## Crystals of space group P3m1 that contain sulfur: band gaps

For 12 crystals of space group P3m1 that contain sulfur, the band gaps were calculated with AM05 using Quantum ESPRESSO 7.5, and the results are given below. All calculations use crystal structures relaxed previously with PBEsol. The column of mean atomic mass is derived from the formula alone and involves no calculation.

| crystal | band gap (eV) | mean atomic mass (u) |
|---|---|---|
| Hg6TeSe4S | 0.00 | 139.9 |
| Hg4TeS3 | 0.00 | 128.3 |
| Cd6TeSe4S | 0.00 | 95.8 |
| Cd4TeS3 | 0.00 | 84.2 |
| Cd4SeS3 | 0.73 | 78.1 |
| Zn6TeSe4S | 0.38 | 72.3 |
| Zn2CdHgS4 | 0.79 | 71.5 |
| Mn6TeSe4S | 0.00 | 67.1 |
| CdZnS2 | 1.33 | 60.5 |
| Zn4SeS3 | 1.59 | 54.6 |
| Mg6TeSe4S | 1.42 | 51.8 |
| MgZn3S4 | 2.30 | 43.6 |

A larger band gap is, as a rule, accompanied by a lower mean atomic mass. The tendency does not hold for Cd4SeS3 and Mn6TeSe4S. Although the band gap of Cd4SeS3, 0.73 eV, is larger than that of Mn6TeSe4S, 0.00 eV, its mean atomic mass of 78.1 u is higher than the 67.1 u of Mn6TeSe4S. Splitting the table gives a mean band gap of 0.26 eV for the 7 crystals that contain tellurium and 1.35 eV for all others.